This memo covers 15 crystals that contain mercury. For each, density and formation energy were calculated with PBE, using the unnamed plane-wave code.

```
crystal,structure,density (g/cm³),formation energy (eV/atom)
Hg5TeSe3S,Imm2,7.48,-0.1809
Cd2Hg2Te3Se,R3m,6.46,-0.3236
Ca3Hg2,P4/mbm,5.61,-0.4787
Hg3SI,Pm-3m,8.05,-0.0012
GdZnHgPt,F-43m,12.52,-0.5317
Na2HgSI,P4/mmm,4.29,-0.8439
LiHgB2C2,P-3m1,6.41,-0.0022
Zn4HgSnS6,P-3m1,5.72,-0.3844
HgS,P6_3mc,7.18,-0.1514
HgSO4,Pmn2_1,5.88,-0.9873
Cd3Hg3Te2SeS3,P31m,6.27,-0.3567
Na8InHg3Pb4,P-6m2,5.89,-0.1646
Hg2PdPt,C2/m,15.68,-0.0072
Mg3ZnCd2Hg2Se8,Cm,5.17,-0.7582
Zn5Hg2Te6Se,Imm2,6.13,-0.3924
```

Sorting by formation energy roughly sorts by density too. A higher formation energy mostly means a higher density. Na8InHg3Pb4 and GdZnHgPt go against this. Na8InHg3Pb4 has the higher formation energy (-0.1646 eV/atom against -0.5317 eV/atom), yet its density is lower: 5.89 g/cm³ against 12.52 g/cm³. The formation energy ranges from -0.9873 eV/atom for HgSO4 to -0.0012 eV/atom for Hg3SI.